A table of elastic constant C12 and volume per atom for crystals of space group R3m

Below are the elastic constant C12 and volume per atom of 16 crystals of space group R3m. Each value comes from a MACE-MPA-0 calculation carried out in MACE.

```
crystal     C12 (GPa)  volume per atom (Å³)
Zr3Ti4N7          155                 10.71
Hf2V2N3           153                 11.31
CoNi3Cu4          123                 11.38
ZrSi4C5           124                 11.70
Zn4CdO5            86                 13.25
LuScO3            136                 13.26
CoNi3Pd4          128                 13.39
RuBiO3             98                 13.47
ZrGeC2            239                 14.41
MgCd4O5            68                 16.05
CsRbCl2O6          14                 21.03
MgZnS2             47                 21.70
AlGa6As3P4         52                 21.98
La2AgIrSb2         51                 27.88
CdSnAsP            48                 27.94
AuSbTe2            19                 29.01
```

Crystals with a larger volume per atom tend to have a lower elastic constant C12. ZrGeC2 and CoNi3Cu4 provide a counterexample. The volume per atom of ZrGeC2 is larger (14.41 Å³ against 11.38 Å³), but the elastic constant C12 of ZrGeC2 is higher (239 GPa against 123 GPa). A mean volume per atom of 12.27 Å³ belongs to the 3 crystals that contain zirconium, and one of 18.59 Å³ to all the others.